## Calculated minimum optical phonon frequency, shear modulus, transverse speed of sound and Poisson's ratio for crystals of space group C2/c

We calculated the minimum optical phonon frequency, shear modulus, transverse speed of sound and Poisson's ratio of 13 crystals of space group C2/c with PET-OMat-S, using UPET, and collected the results in the table below.

```
crystal,min. optical phonon at Γ (cm⁻¹),shear modulus (GPa),transverse speed of sound (km/s),Poisson's ratio
Sc2AlN3,46.9,149.1,5.985,0.2119
HfTi2N3,102.7,136.6,4.027,0.2716
AlCuW2O8,83.7,75.1,3.179,0.2915
PtP2,106.0,66.4,2.829,0.2755
Ni2Pd,101.4,65.6,2.563,0.3442
SrNiSi2O6,40.0,63.7,3.901,0.2576
Pt4B3,39.6,59.2,1.941,0.3670
Sr2MnO3,58.8,32.3,2.629,0.2947
Li5HfP3,88.2,31.6,3.137,0.2214
Hg2As3I,25.1,12.3,1.302,0.3183
RbFeTe2,33.9,5.3,1.073,0.3126
KFeTe2,34.0,5.2,1.089,0.3306
CsFeTe2,31.5,3.9,0.908,0.3221
```

The highest minimum optical phonon frequency in the table was found for PtP2, at 106.0 cm⁻¹, and the lowest for Hg2As3I, at 25.1 cm⁻¹. In general, a higher shear modulus went together with a higher minimum optical phonon frequency, although not in every case.

Against this tendency, the shear modulus of Sc2AlN3 (149.1 GPa) exceeded that of Ni2Pd (65.6 GPa), while the minimum optical phonon frequency of Sc2AlN3, at 46.9 cm⁻¹, was lower than that of Ni2Pd, at 101.4 cm⁻¹. A further exception was found for SrNiSi2O6 and Li5HfP3: SrNiSi2O6 had the higher shear modulus (63.7 GPa against 31.6 GPa), yet its minimum optical phonon frequency of 40.0 cm⁻¹ was lower than the 88.2 cm⁻¹ of Li5HfP3. Along the series KFeTe2 34.0 cm⁻¹, RbFeTe2 33.9 cm⁻¹, CsFeTe2 31.5 cm⁻¹, in which one element was replaced by the next one down its group, the minimum optical phonon frequency fell at every step. The mean minimum optical phonon frequency was 33.1 cm⁻¹ among the 3 crystals that contain iron and 69.2 cm⁻¹ among the others.